Here we collect 16 point defects in crystals that contain fluorine together with their maximum gap near the Fermi level and change in volume per atom. Every value was calculated with PBE, using GPAW.

```
crystal,crystal structure,defect,max. gap near the Fermi level (eV),change in volume (%)
CaF2,fluorite,"Na-doped, cell of 24 atoms",7.04,0.80
Rb2NaYF6,Fm-3m,"Sc-doped, cell of 40 atoms",6.59,-1.88
SrCaF4,P4/mmm,"Lu-doped, cell of 24 atoms",6.17,1.29
NaYF4,R-3m,6.25% O,5.56,0.63
Sr3CdF8,Pm-3m,"Ca-doped, cell of 48 atoms",5.04,0.16
CsKF2,P4/mmm,"Tl-doped, cell of 32 atoms",4.51,-1.77
GaF3,R-3c,"Si-doped, cell of 32 atoms",4.09,2.08
InF3,R-3c,"Sn-doped, cell of 32 atoms",3.43,2.04
CdF2,fluorite,"Bi-doped, cell of 24 atoms",3.07,4.63
RbCdF3,cubic perovskite,"Sr-doped, cell of 40 atoms",3.02,0.65
YAgF4,R-3m,"Pb-doped, cell of 24 atoms",2.98,-0.35
CsCdF3,cubic perovskite,"In-doped, cell of 40 atoms",2.90,1.10
PbClF,P6_3/mmc,12.5% O,2.74,1.02
Cs3TeF,Pm-3m,"As-doped, cell of 35 atoms",1.26,-0.21
BePdF6,R-3,"Pt-doped, cell of 32 atoms",1.14,0.33
BaCdSbF,P4/nmm,25% Te,0.35,1.39
```

The change in volume per atom and the maximum gap near the Fermi level do not appear to be related in any clear way here.